## Results for films that contain oxygen: ionisation energy, electron affinity and band gap

Each row of the table is one of 16 films that contain oxygen. The columns give the ionisation energy, electron affinity and band gap. All entries were obtained with HSE06@PBE in GPAW. Each crystal structure was first relaxed with PBEsol. The present values were calculated afterwards.

```
crystal         crystal structure                   film  ionisation energy (eV)  electron affinity (eV)  band gap (eV)
La2SeO2(11-20)              P-3m1                  4.0 Å                   5.077                     1.5          3.532
CaO(001)                rock salt                 14.3 Å                   5.326                     1.0          4.341
Y2SO2(11-20)                P-3m1                  7.5 Å                   5.299                     1.5          3.762
Li2SnO3(100)               Cmc2_1                 15.1 Å                   7.483                     3.6          3.846
AlGaO3(110)                  C2/m                  8.7 Å                   8.074                     3.7          4.393
ZrSiO4(001)                     –  8 Å, O at the surface                   8.700                     2.5          6.236
HfO2(001)                  P2_1/c                  5.2 Å                   8.385                     2.2          6.162
HfSiO4(110)              I4_1/amd                  7.0 Å                   9.133                     3.1          6.082
MgZnO2(11-20)                P3m1                  4.9 Å                   7.150                     3.2          3.981
SrWO4(001)                 I4_1/a                  5.9 Å                   8.255                     1.8          6.433
ZrHfO4(001)                  P2_1                 15.6 Å                   5.739                     1.3          4.446
Al2O3(11-20)                  R3m                  4.5 Å                   7.751                     3.1          4.631
GeO2(100)                P4_2/mnm                  8.8 Å                   9.868                     6.0          3.873
SiO2(0001)                 P3_221                 10.9 Å                   9.751                     4.1          5.679
CdSO4(100)                 Pmn2_1                  6.5 Å                   8.948                     4.1          4.866
Cd2As2O7(110)                C2/m                 10.9 Å                   8.569                     4.9          3.643
```

GeO2(100) has the highest ionisation energy of the table, 9.868 eV. La2SeO2(11-20) has the lowest, 5.077 eV. In most pairs of crystals, the one with the higher ionisation energy also has the larger electron affinity. Compare ZrSiO4(001) with Li2SnO3(100). ZrSiO4(001) has the higher ionisation energy of the two, 8.700 eV against 7.483 eV. Its electron affinity is still smaller, 2.5 eV against 3.6 eV. This pair is an exception. ZrSiO4(001) and Cd2As2O7(110) are close in ionisation energy, with 8.700 eV and 8.569 eV. They are far apart in electron affinity, with 2.5 eV and 4.9 eV. The 3 crystals that contain silicon have a mean ionisation energy of 9.195 eV. The others have a mean of 7.379 eV.